Below are 6 crystals that contain titanium with their Debye temperature, longitudinal speed of sound, Poisson's ratio and minimum direct gap, all computed at the HSE06 level using the unnamed plane-wave code.

```
crystal,structure,elastic Debye temperature (K),longitudinal speed of sound (km/s),Poisson's ratio,minimum direct gap (eV)
TiO2,Fd-3m,379.11,8.38,0.412,5.007
TiGeN2O,Cc,470.01,6.68,0.310,4.077
TiMnIrGe,F-43m,483.79,6.09,0.262,2.014
TiNiGe,half-Heusler,506.42,6.56,0.258,1.856
HfTiO4,I4_1md,580.75,7.29,0.294,4.230
TiO2,rutile,827.74,9.77,0.277,3.440
```

Of all entries, TiO2 (Fd-3m) has the largest minimum direct gap, at 5.007 eV, and TiNiGe the smallest, at 1.856 eV. As the minimum direct gap rises, the Poisson's ratio mostly rises too, though not in every case.

HfTiO4 runs against this trend: its minimum direct gap is larger than that of TiGeN2O (4.230 eV against 4.077 eV), yet its Poisson's ratio, at 0.294, is lower than the 0.310 of TiGeN2O. Taken as a group, the 3 crystals that contain germanium have a mean minimum direct gap of 2.649 eV, while the others have one of 4.226 eV.